### Crystals of space group Pna2_1 that contain nitrogen: lattice parameter b and lattice parameter a

For 11 crystals of space group Pna2_1 that contain nitrogen, I give the lattice parameter b and lattice parameter a below. These are calculated values, obtained with r2SCAN as implemented in VASP.

| crystal | b (Å) | a (Å) |
|---|---|---|
| InAlN2 | 6.647 | 5.715 |
| GaInN2 | 6.750 | 5.812 |
| ScAlN2 | 6.763 | 5.761 |
| BeSiN2 | 5.746 | 4.974 |
| ZnSnN2 | 6.738 | 5.854 |
| MnSiN2 | 6.451 | 5.236 |
| ScInN2 | 7.086 | 6.146 |
| MgGeN2 | 6.601 | 5.499 |
| ZnGeN2 | 6.434 | 5.453 |
| MgSiN2 | 6.447 | 5.269 |
| ZnSiN2 | 6.257 | 5.237 |

Crystals with a larger lattice parameter a mostly have a larger lattice parameter b as well, though not in every case. ZnSnN2 and ScAlN2 do not fit the tendency. With 5.854 Å against 5.761 Å, ZnSnN2 has the larger lattice parameter a, while its lattice parameter b of 6.738 Å is smaller than the 6.763 Å of ScAlN2. Likewise, ZnGeN2 and MnSiN2 do not follow the pattern. The larger lattice parameter a belongs to ZnGeN2 (5.453 Å vs. 5.236 Å for MnSiN2), while the lattice parameter b of ZnGeN2, 6.434 Å, is smaller than that of MnSiN2, 6.451 Å. The series ZnSiN2 5.237 Å, ZnGeN2 5.453 Å, ZnSnN2 5.854 Å varies a single element down its group. The lattice parameter a rises throughout. I find the largest lattice parameter a for ScInN2 (6.146 Å) and the smallest for BeSiN2 (4.974 Å). Averaged over the 4 crystals that contain silicon, the lattice parameter a is 5.179 Å, against 5.749 Å for the rest.